Listed here are 7 point defects in crystals that contain chromium together with their change in volume per atom, maximum atomic spin moment and maximum gap near the Fermi level. The calculations used PBEsol as implemented in VASP.

```
crystal,crystal structure,defect,change in volume (%),max. spin moment of an atom (μB),max. gap near the Fermi level (eV)
K3NaCr2O8,P-3m1,12.5% Br,14.34,0.827,2.522
MnCr2O4,I4_1md,"S-doped, cell of 28 atoms",2.80,4.222,0.830
NaCrSe2,R-3m,14.3% Mg,0.97,2.907,0.824
CrH12IN4Cl2,C2/m,"Br-doped, cell of 40 atoms",0.87,2.852,2.139
CrF3,R-3c,12.5% Zn,0.70,2.791,1.007
NaCrS2,R-3m,12.5% P,0.11,2.860,0.418
LiCrPBr,P3m1,"S-doped, cell of 36 atoms",-1.79,2.901,0.333
```

The change in volume per atom is largest for K3NaCr2O8 with 12.5% Br and smallest for S-doped LiCrPBr, at 14.34 % and -1.79 % respectively. As a rule, the entries with a larger maximum gap near the Fermi level are also those with a larger change in volume per atom. Br-doped CrH12IN4Cl2 and S-doped MnCr2O4 go against this: Br-doped CrH12IN4Cl2 has the larger maximum gap near the Fermi level of the two (2.139 eV against 0.830 eV), yet its change in volume per atom is smaller, 0.87 % against 2.80 %. Likewise, CrF3 with 12.5% Zn has a larger maximum gap near the Fermi level than NaCrSe2 with 14.3% Mg, 1.007 eV compared with 0.824 eV, while its change in volume per atom is smaller, with 0.70 % for CrF3 with 12.5% Zn and 0.97 % for NaCrSe2 with 14.3% Mg. A mean change in volume per atom of 5.14 % holds for the 3 crystals that contain sodium, against 0.64 % for the rest.